# Calculated band gaps of crystals of space group P-43m

For 6 crystals of space group P-43m, we calculated the band gaps with PBEsol+SOC, using GPAW, and gathered the results in the table. The structures themselves were not relaxed in these calculations. That step had been done earlier with PBEsol. Unlike the other properties, the mean atomic mass needs no calculation beyond simple arithmetic, since it comes straight from the formula.

| crystal | mean atomic mass (u) | band gap (eV) |
|---|---|---|
| VCu3Te4 | 94 | 0.43 |
| VCu3Se4 | 70 | 0.79 |
| VCu3S4 | 46 | 1.01 |
| Al4As3P | 45 | 1.14 |
| ZnCd3S4 | 66 | 1.17 |
| Si3SnC4 | 31 | 1.68 |

Crystals with a larger band gap tend to have a lower mean atomic mass, though not in every case. Compare ZnCd3S4 with VCu3S4. ZnCd3S4 has a larger band gap, 1.17 eV against 1.01 eV, and still its mean atomic mass, at 66 u, is higher than that of VCu3S4, at 46 u. Among the 3 crystals that contain vanadium, the mean band gap is 0.74 eV. The remaining crystals average 1.33 eV.